## Films with (101) faces: work function, density of states near the Fermi level and mean nearest-neighbour distance

The table we put together listed the work function, density of states near the Fermi level and mean nearest-neighbour distance of 8 films with (101) faces, all calculated with optB88-vdW in SIESTA.

```
crystal         crystal structure                    film  work function (eV)  DOS within 0.2 eV of the Fermi level (states/eV per atom)  mean nearest-neighbour distance (Å)
Co10B3P2(101)                   –   8 Å, P at the surface               4.875                                                       1.03                                 2.10
Co10B3C2(101)                   –   8 Å, C at the surface               4.541                                                       1.18                                 2.03
BaCu2SbAs(101)                  –  8 Å, Sb at the surface               4.761                                                       0.48                                 2.66
BaCu2AsP(101)                   –   8 Å, P at the surface               4.504                                                       0.41                                 2.54
Co2B(101)                       –   8 Å, B at the surface               4.722                                                       1.22                                 2.09
BaCu2BiAs(101)                  –  8 Å, Bi at the surface               4.580                                                       0.60                                 2.68
BaCu2As2(101)                   –  8 Å, As at the surface               4.610                                                       0.46                                 2.60
Zr2Ir(101)                 I4/mcm                   8.5 Å               3.341                                                       1.11                                 2.67
```

Looking down the work function column, Co10B3P2(101) came out on top with 4.875 eV, while Zr2Ir(101) was at the other end with 3.341 eV. Put side by side, work function and mean nearest-neighbour distance showed no clear relation for these crystals. Co10B3C2(101) had a work function of 4.541 eV and BaCu2BiAs(101) one of 4.580 eV, nearly equal, yet the mean nearest-neighbour distance of Co10B3C2(101) was 2.03 Å and that of BaCu2BiAs(101) was 2.68 Å.